### Maximum atomic spin moment and maximum gap near the Fermi level of manganese-doped crystals: calculated values

The table lists the maximum atomic spin moment and maximum gap near the Fermi level of 7 manganese-doped crystals, as calculated with HSE06 in VASP 6.6.1. Before the values were calculated, the structures were relaxed with PBEsol.

| crystal | crystal structure | defect | max. spin moment of an atom (μB) | max. gap near the Fermi level (eV) |
|---|---|---|---|---|
| Al2CoO4 | spinel | Mn-doped, cell of 28 atoms | 4.5 | 4.8 |
| CdTe | zinc blende | Mn-doped, cell of 32 atoms | 4.4 | 1.6 |
| Li3N | P6/mmm | Mn-doped, +1% biaxial strain in the (0001) plane, cell of 32 atoms | 3.8 | 1.0 |
| Cu2O | Pn-3m | Mn-doped, cell of 24 atoms | 4.1 | 1.0 |
| NiO | R-3m | Mn-doped, cell of 28 atoms | 4.5 | 3.3 |
| ZnTe | wurtzite | Mn-doped, cell of 36 atoms | 4.4 | 2.2 |
| Y3Sc4N7 | C2/m | Mn-doped, cell of 42 atoms | 3.8 | 0.2 |

A tendency is seen for the maximum gap near the Fermi level to rise with the maximum atomic spin moment: a larger maximum atomic spin moment mostly goes with a larger maximum gap near the Fermi level. Averaged over the 3 crystals that contain oxygen, the maximum gap near the Fermi level is 3.0 eV, while the remaining crystals average 1.2 eV.